The volume per atom, band gap and electronic permittivity of 11 crystals of space group P-6m2 that contain chlorine were calculated with PBE in VASP, and the results are collected in the following table. With PBE, calculated band gaps are usually smaller than the measured values.

```
crystal     volume per atom (Å³)  band gap (eV)  electronic relative permittivity
Rb3BrCl2                    39.4           4.23                             2.355
K3BrCl2                     34.3           4.31                             2.363
Cs3BrCl2                    46.1           4.36                             2.433
CsRbMg2Cl6                  29.1           4.99                             2.597
Li3BrCl2                    18.7           4.64                             3.098
Cs6IClO2                    41.5           1.63                             3.260
Tl3BrCl2                    35.9           2.21                             4.255
Tl3Br2Cl                    37.3           2.13                             4.407
LuBe2N2Cl                   11.5           0.98                             6.162
YBe2N2Cl                    11.9           1.12                             6.227
LaBe2N2Cl                   12.9           1.48                             7.333
```

The largest band gap in the table belongs to CsRbMg2Cl6 (4.99 eV), the smallest band gap to LuBe2N2Cl (0.98 eV). Electronic permittivity and band gap are negatively correlated in this set: crystals whose electronic permittivity is higher mostly have a smaller band gap. The trend does not hold for CsRbMg2Cl6 and Rb3BrCl2. Although the electronic permittivity of CsRbMg2Cl6, 2.597, is higher than that of Rb3BrCl2, 2.355, the band gap of CsRbMg2Cl6 (4.99 eV) is larger than that of Rb3BrCl2 (4.23 eV). The tendency is also not followed by Li3BrCl2 relative to K3BrCl2. The electronic permittivity is higher for Li3BrCl2 (3.098) than for K3BrCl2 (2.363), whereas the band gap is larger for Li3BrCl2 (4.64 eV) than for K3BrCl2 (4.31 eV). The 3 crystals that contain beryllium have a mean band gap of 1.19 eV, compared with 3.56 eV for the others.